# Calculated mean nearest-neighbour distance and ionisation energy for films with (11-20) faces that contain sulfur

The table below lists the mean nearest-neighbour distance and ionisation energy of 9 films with (11-20) faces that contain sulfur, calculated with PBEsol in VASP.

| crystal | crystal structure | film | mean nearest-neighbour distance (Å) | ionisation energy (eV) |
|---|---|---|---|---|
| MgZn2HgS4(11-20) | P3m1 | 7.8 Å | 2.33 | 6.1 |
| Zr2HfS6(11-20) | P-3m1 | 4.7 Å | 2.49 | 5.1 |
| Ge2TeS(11-20) | R3m | 4.0 Å | 2.52 | 4.9 |
| BaAg2S2(11-20) | P-3m1 | 4.3 Å | 2.55 | 3.9 |
| Mg3HgTe2S2(11-20) | P3m1 | 8.6 Å | 2.51 | 5.5 |
| SnPb4TeS4(11-20) | R3m | 6.3 Å | 2.67 | 4.4 |
| B2CS(11-20) | R3m | 7.2 Å | 1.64 | 4.8 |
| ZnCd3Se2S2(11-20) | R3m | 4.1 Å | 2.42 | 5.9 |
| LiYS2(11-20) | R-3m | 5.8 Å | 2.56 | 4.4 |

In general, where the ionisation energy is higher, the mean nearest-neighbour distance is smaller, with some exceptions. Mg3HgTe2S2(11-20) does not fit this tendency. Its ionisation energy is higher than that of B2CS(11-20) (5.5 eV against 4.8 eV), yet its mean nearest-neighbour distance is larger (2.51 Å against 1.64 Å).